Computed lattice parameter a, band gap and density for crystals of space group P-43m that contain phosphorus

The following table gives calculated lattice parameter a, band gap and density for 7 crystals of space group P-43m that contain phosphorus. The calculations used PBE and were carried out in GPAW 26.7.0.

```
crystal     a (Å)  band gap (eV)  density (g/cm³)
Ga4As3P     5.710          0.443             4.77
Zn4Cu4AsP3  5.751          0.000             5.97
Y3BePS4     5.872          1.729             3.57
In4As3P     6.116          0.000             5.19
Ga4Sb3P     6.043          0.000             5.08
Ga3InP4     5.645          1.018             4.13
Al4As3P     5.678          1.388             3.30
```

The series Al4As3P 1.388 eV, Ga4As3P 0.443 eV, In4As3P 0.000 eV replaces a single element by the next one down its group, and each replacement lowers the band gap. In most rows, a larger band gap is paired with a lower density. Treat this as a tendency, not a rule. When Y3BePS4 and Al4As3P are compared, the tendency is reversed: Y3BePS4 has the larger band gap, 1.729 eV against 1.388 eV, yet its density is higher, 3.57 g/cm³ against 3.30 g/cm³. Band gaps calculated with PBE are usually smaller than measured ones.